Calculated work function and net spin moment per atom for films that contain nickel

Below are the work function and net spin moment per atom of 10 films that contain nickel. All values were calculated with PBE using VASP. For the geometry, we relied on structures relaxed earlier with PBEsol.

| crystal | crystal structure | film | work function (eV) | net moment per atom (μB) |
|---|---|---|---|---|
| Mn2NiPd(110) | – | 8 Å, Mn at the surface | 4.519 | 2.178 |
| Fe3Ni2(110) | – | 8 Å, Fe at the surface | 4.372 | 1.897 |
| FeCoNi(010) | Imm2 | 5.3 Å | 4.668 | 1.758 |
| Mn2Co3Ni3(111) | – | 8 Å, Co at the surface | 4.985 | 1.647 |
| MnNi3(111) | Cu3Au type | 8.1 Å | 4.815 | 1.298 |
| CoNiPt(010) | Imm2 | 8.9 Å | 4.915 | 0.974 |
| FeNiB(010) | – | 8 Å, Fe at the surface | 3.947 | 0.812 |
| CoNiCu(100) | C2/m | 18.3 Å | 5.212 | 0.727 |
| Ni2Ag3(100) | – | 8 Å, Ag at the surface | 4.500 | 0.057 |
| BeCoNiGe(110) | F-43m | 3.9 Å | 4.698 | 0.001 |

At the top end of the net spin moment per atom column is Mn2NiPd(110) (2.178 μB), and at the bottom end is BeCoNiGe(110) (0.001 μB). Knowing the work function of a crystal in this table tells us little about its net spin moment per atom. Averaged over the 3 crystals that contain manganese, the net spin moment per atom is 1.708 μB. The other crystals average 0.889 μB.